Here we collect the Poisson's ratio, density, Young's modulus and mean nearest-neighbour distance of 11 crystals of space group Immm. Every value was calculated with MACE-MPA-0, using MACE 0.3.16.

```
crystal      Poisson's ratio  density (g/cm³)  Young's modulus (GPa)  mean nearest-neighbour distance (Å)
Ti3CN2                  0.21             5.25                    498                                2.123
Sr3Cu2O5                0.26             5.42                    145                                2.157
La3Ge2N3O4              0.28             7.08                    202                                2.148
La2TaN3O                0.30             8.20                    216                                2.145
Sr3Cd2O5                0.29             5.66                     96                                2.294
HfTa4C5                 0.24            14.04                    559                                2.240
TaNb2C3                 0.27             9.82                    490                                2.237
TaBi2SbO8               0.32             8.00                    158                                2.063
Hf4TiC5                 0.21            11.20                    475                                2.281
Ni6Cu2AuSn3             0.40            10.31                     90                                2.571
VCrB4                   0.18             5.31                    517                                1.895
```

The Poisson's ratio ranges from 0.18 for VCrB4 up to 0.40 for Ni6Cu2AuSn3. If you sort the crystals by Young's modulus, the Poisson's ratio generally falls as you go, if not at every single step. Not every crystal fits, though. La2TaN3O has a higher Young's modulus than Sr3Cu2O5 (216 GPa against 145 GPa), yet a higher Poisson's ratio (0.30 against 0.26). TaBi2SbO8 and Sr3Cd2O5 also go against the trend: TaBi2SbO8 has the higher Young's modulus (158 GPa against 96 GPa), yet its Poisson's ratio of 0.32 is higher than the 0.29 of Sr3Cd2O5. If we split the table, the 4 crystals that contain carbon come to a mean Poisson's ratio of 0.23, against 0.29 for all others.

Calculations of this kind do not tell us whether all of these crystals can actually be made. Some of them exist only on paper.